**Calculated outward shift of the neighbours and maximum shift of a host atom of point defects in crystals that contain germanium**

This table contains outward shift of the neighbours and maximum shift of a host atom of 16 point defects in crystals that contain germanium. The values come from Tersoff calculations run in LAMMPS.

<table>
<tr><th>crystal</th><th>crystal structure</th><th>defect</th><th>mean outward shift of neighbours (Å)</th><th>max. shift of a host atom (Å)</th></tr>
<tr><td>Si11Ge3</td><td>R3m</td><td>Si vacancy (site 9 of 11), cell of 41 atoms</td><td>-0.62</td><td>2.55</td></tr>
<tr><td>Si7Ge</td><td>Amm2</td><td>Si vacancy (site 3 of 5), cell of 31 atoms</td><td>-0.62</td><td>2.50</td></tr>
<tr><td>Si5Ge2</td><td>R3m</td><td>Si vacancy (site 3 of 10), cell of 41 atoms</td><td>-0.59</td><td>2.48</td></tr>
<tr><td>Si5Ge</td><td>C2/m</td><td>Si vacancy (site 3 of 5), cell of 23 atoms</td><td>0.17</td><td>0.81</td></tr>
<tr><td>SiGe2</td><td>F222</td><td>Ge vacancy (next to 4 Si), −1% biaxial strain in the (110) plane, cell of 29 atoms</td><td>-0.48</td><td>0.59</td></tr>
<tr><td>Si15Ge</td><td>Cm</td><td>Si vacancy (site 14 of 15), cell of 47 atoms</td><td>0.13</td><td>0.42</td></tr>
<tr><td>Si4Ge</td><td>Imm2</td><td>Si vacancy (site 2 of 5), cell of 29 atoms</td><td>0.21</td><td>0.21</td></tr>
<tr><td>Si2Ge</td><td>P3m1</td><td>Ge vacancy (next to 4 Ge), cell of 47 atoms</td><td>0.06</td><td>0.14</td></tr>
<tr><td>Si5Ge3</td><td>P3m1</td><td>Ge-on-Si antisite (site 3 of 5), cell of 32 atoms</td><td>0.03</td><td>0.04</td></tr>
<tr><td>Si9Ge</td><td>Cm</td><td>Ge-on-Si antisite (site 1 of 9), cell of 30 atoms</td><td>0.03</td><td>0.04</td></tr>
<tr><td>SiGe9</td><td>R3m</td><td>Si-on-Ge antisite (site 2 of 9), cell of 30 atoms</td><td>-0.03</td><td>0.04</td></tr>
<tr><td>SiGe</td><td>P-3m1</td><td>Si-on-Ge antisite, cell of 36 atoms</td><td>-0.03</td><td>0.04</td></tr>
<tr><td>SiGe7</td><td>P3m1</td><td>Si-on-Ge antisite (site 5 of 7), cell of 32 atoms</td><td>-0.03</td><td>0.03</td></tr>
<tr><td>Si3Ge</td><td>P3m1</td><td>Ge-on-Si antisite (next to 1 Ge and 3 Si), −1.5% biaxial strain in the (0001) plane, cell of 36 atoms</td><td>0.03</td><td>0.03</td></tr>
<tr><td>SiGe3</td><td>P3m1</td><td>Si-on-Ge antisite (site 3 of 9), cell of 36 atoms</td><td>-0.03</td><td>0.03</td></tr>
<tr><td>Si3Ge5</td><td>P-43m</td><td>Si-on-Ge antisite (next to 4 Ge), cell of 32 atoms</td><td>-0.03</td><td>0.03</td></tr>
</table>

Maximum shift of a host atom and outward shift of the neighbours show no consistent connection in these data.